## Crystals of two elements: volume per atom and density

We calculated the volume per atom and density of 15 crystals of two elements. The method was PBE. The calculations ran in the unnamed code. The column with the mean atomic mass needs no calculation. The formula determines it.

| crystal | structure | volume per atom (Å³) | mean atomic mass (u) | density (g/cm³) |
|---|---|---|---|---|
| LiH | zinc blende | 9.83 | 3.97 | 0.67 |
| ZnC2 | I4/mmm | 15.47 | 29.80 | 3.20 |
| Sr2I | Pnnm | 48.52 | 100.71 | 3.45 |
| GaSi3 | P6_3/mmc | 15.69 | 38.49 | 4.08 |
| AgBr3 | I4/mmm | 33.85 | 86.90 | 4.26 |
| Sb2Se3 | R-3c | 31.30 | 96.09 | 5.10 |
| InB3 | I4/mmm | 11.69 | 36.81 | 5.23 |
| AlNi | P4/mmm | 12.11 | 42.84 | 5.87 |
| Sr3Os | Cu3Au type | 31.29 | 113.27 | 6.01 |
| La2O3 | I-4m2 | 17.21 | 65.16 | 6.29 |
| Cd2As | I4/mmm | 22.49 | 99.91 | 7.38 |
| Mn3Sn | P6_3/mmc | 13.43 | 70.88 | 8.76 |
| WSi2 | cubic Laves | 13.27 | 80.00 | 10.01 |
| Hf3B4 | R-3m | 11.86 | 82.67 | 11.58 |
| FePt | P6_3/mmc | 16.94 | 125.46 | 12.30 |

The volume per atom and the mean atomic mass tend to rise together. There may be exceptions. An exception is GaSi3. Its volume per atom of 15.69 Å³ is larger than the 11.86 Å³ of Hf3B4. Its mean atomic mass of 38.49 u is lower than the 82.67 u of Hf3B4. The largest volume per atom in the table belongs to Sr2I, at 48.52 Å³. The smallest belongs to LiH, at 9.83 Å³. La2O3 (17.21 Å³) and FePt (16.94 Å³) are close in volume per atom. In mean atomic mass they are far apart, at 65.16 u and 125.46 u.